Maximum shift of a host atom and outward shift of the neighbours of point defects in crystals that contain tellurium

The maximum shift of a host atom and outward shift of the neighbours shown below were computed for 7 point defects in crystals that contain tellurium using PBE+D4 in CP2K 2026.2.

```
crystal       crystal structure                                                                  defect  max. shift of a host atom (Å)  mean outward shift of neighbours (Å)
BiSb3Te6                     Cm                       Bi-on-Sb antisite (site 3 of 3), cell of 30 atoms                            0.1                                   0.0
Cd4Te2SeS                   R3m                                      S-on-Se antisite, cell of 32 atoms                            0.1                                  -0.1
Cd3Hg2Te3Se2                R3m                      Te-on-Se antisite (next to 4 Cd), cell of 30 atoms                            0.1                                   0.1
BiTeCl                   P6_3mc  Cl vacancy, +1.6% biaxial strain in the (0001) plane, cell of 23 atoms                            0.2                                  -0.1
Cd8Te6SeS                  Pmm2                              Te vacancy (site 3 of 3), cell of 31 atoms                            0.9                                  -0.3
ZnCd2Te2Se                 P3m1                    Te vacancy (next to 1 Cd and 3 Zn), cell of 23 atoms                            1.0                                  -0.1
Cd5HgTe3S3                   Pm                              Cd vacancy (site 2 of 5), cell of 23 atoms                            1.3                                  -0.4
```

The outward shift of the neighbours ranges from -0.4 Å for the Cd vacancy in Cd5HgTe3S3 to 0.1 Å for the Te-on-Se antisite in Cd3Hg2Te3Se2. The maximum shift of a host atom and the outward shift of the neighbours broadly move in opposite directions: where the maximum shift of a host atom is larger, the outward shift of the neighbours is usually smaller. Among the departures from this tendency is the Te vacancy in ZnCd2Te2Se. Its maximum shift of a host atom of 1.0 Å exceeds the 0.9 Å of the Te vacancy in Cd8Te6SeS, whereas its outward shift of the neighbours (-0.1 Å) is larger than the -0.3 Å found for the Te vacancy in Cd8Te6SeS.